# Table: defect formation energy and outward shift of the neighbours for point defects in crystals that contain tungsten

Below are 12 point defects in crystals that contain tungsten with their defect formation energy and outward shift of the neighbours, each calculated in UPET 0.3.1 using PET-OMAD-S.

<table>
<tr><th>crystal</th><th>crystal structure</th><th>defect</th><th>defect formation energy (eV)</th><th>mean outward shift of neighbours (Å)</th></tr>
<tr><td>ZrHfWMo3</td><td>R3m</td><td>Mo vacancy, cell of 23 atoms</td><td>3.048</td><td>-0.084</td></tr>
<tr><td>WSi2</td><td>P6_222</td><td>W vacancy, cell of 26 atoms</td><td>1.327</td><td>-0.061</td></tr>
<tr><td>Ta7W</td><td>Im-3m</td><td>W vacancy, cell of 31 atoms</td><td>3.065</td><td>-0.048</td></tr>
<tr><td>W3MoSi8</td><td>Pmmm</td><td>W vacancy (site 1 of 2), cell of 23 atoms</td><td>3.452</td><td>-0.042</td></tr>
<tr><td>TaW3Si8</td><td>I4/mmm</td><td>W vacancy (site 1 of 2), cell of 23 atoms</td><td>4.213</td><td>-0.024</td></tr>
<tr><td>RuW</td><td>WC type</td><td>Ru-on-W antisite, cell of 36 atoms</td><td>-0.361</td><td>-0.020</td></tr>
<tr><td>TiWN2</td><td>P3m1</td><td>W vacancy (site 1 of 2), cell of 31 atoms</td><td>1.022</td><td>-0.007</td></tr>
<tr><td>Al5CuWMo</td><td>P4/mmm</td><td>Cu-on-W antisite, cell of 32 atoms</td><td>0.208</td><td>0.000</td></tr>
<tr><td>WMoN2</td><td>P-6m2</td><td>Mo-on-W antisite, +1% biaxial strain in the (0001) plane, cell of 36 atoms</td><td>-0.446</td><td>0.027</td></tr>
<tr><td>HfW5N6</td><td>P-31m</td><td>W vacancy (site 3 of 3), cell of 35 atoms</td><td>-0.499</td><td>0.028</td></tr>
<tr><td>Ta3WMo2</td><td>Amm2</td><td>Ta-on-Mo antisite (8-fold site), cell of 24 atoms</td><td>0.026</td><td>0.035</td></tr>
<tr><td>HfWSi4Sn2O16</td><td>P-4m2</td><td>Hf-on-Si antisite (site 2 of 3), cell of 24 atoms</td><td>-0.356</td><td>0.246</td></tr>
</table>

Of all entries, the Hf-on-Si antisite in HfWSi4Sn2O16 has the largest outward shift of the neighbours, 0.246 Å, and the Mo vacancy in ZrHfWMo3 the smallest, -0.084 Å. As a rule, where the defect formation energy is higher, the outward shift of the neighbours is smaller.

Compare the W vacancy in TaW3Si8 with the Mo vacancy in ZrHfWMo3: the defect formation energy of the W vacancy in TaW3Si8 is higher at 4.213 eV (against 3.048 eV), but its outward shift of the neighbours of -0.024 Å is larger than the -0.084 Å of the Mo vacancy in ZrHfWMo3. Splitting the table gives a mean outward shift of the neighbours of 0.063 Å for the 3 crystals that contain hafnium and -0.016 Å for the rest. The outward shift of the neighbours of the Ru-on-W antisite in RuW, -0.020 Å, differs clearly from that of the Hf-on-Si antisite in HfWSi4Sn2O16, 0.246 Å, although their defect formation energies are close (-0.361 eV and -0.356 eV). The energies describe neutral defects, with atoms exchanged against the pure elements.